# Shear modulus and transverse speed of sound of crystals of space group Pm

Here we compare 18 crystals of space group Pm. For each one the table gives the shear modulus and transverse speed of sound. The values come from PET-OMat-S calculations in UPET 0.3.1.

| crystal | shear modulus (GPa) | transverse speed of sound (km/s) |
|---|---|---|
| HfTiNb2Si4 | 105.0 | 3.896 |
| Al8As5P3 | 41.8 | 3.643 |
| Ti2V2Si3Sn | 62.4 | 3.410 |
| GaIn3N4 | 63.1 | 3.107 |
| Mn2Fe3Ni4Pt3 | 120.7 | 3.066 |
| Fe3Co3Ni5Pt | 90.1 | 2.997 |
| TiNiWMoGe8 | 65.1 | 2.814 |
| Pt2Ir2SiGe3 | 72.5 | 2.344 |
| Sr4Ca4Ge3Sn | 19.5 | 2.310 |
| SbAs3 | 27.6 | 2.179 |
| Sr4Ca4GeSn3 | 17.9 | 2.170 |
| Ni7PtSi3Ge | 40.7 | 2.131 |
| Fe9NiPdPt | 42.8 | 2.116 |
| In4Sb2AsP | 23.3 | 2.107 |
| CoPd3Pt2Si3 | 43.5 | 1.981 |
| Mg3ZnCdTe5 | 13.4 | 1.754 |
| LiCuBrCl | 9.3 | 1.637 |
| Bi3Sb | 14.2 | 1.276 |

Mn2Fe3Ni4Pt3 has the highest shear modulus in the table, at 120.7 GPa. LiCuBrCl has the lowest, at 9.3 GPa. The table shows a trend. The transverse speed of sound is usually higher in crystals whose shear modulus is higher. An exception is Pt2Ir2SiGe3 against Al8As5P3. Its shear modulus is higher (72.5 GPa against 41.8 GPa), yet its transverse speed of sound is lower (2.344 km/s against 3.643 km/s). The 3 crystals that contain iron have a mean shear modulus of 84.5 GPa. The others have a mean of 41.3 GPa.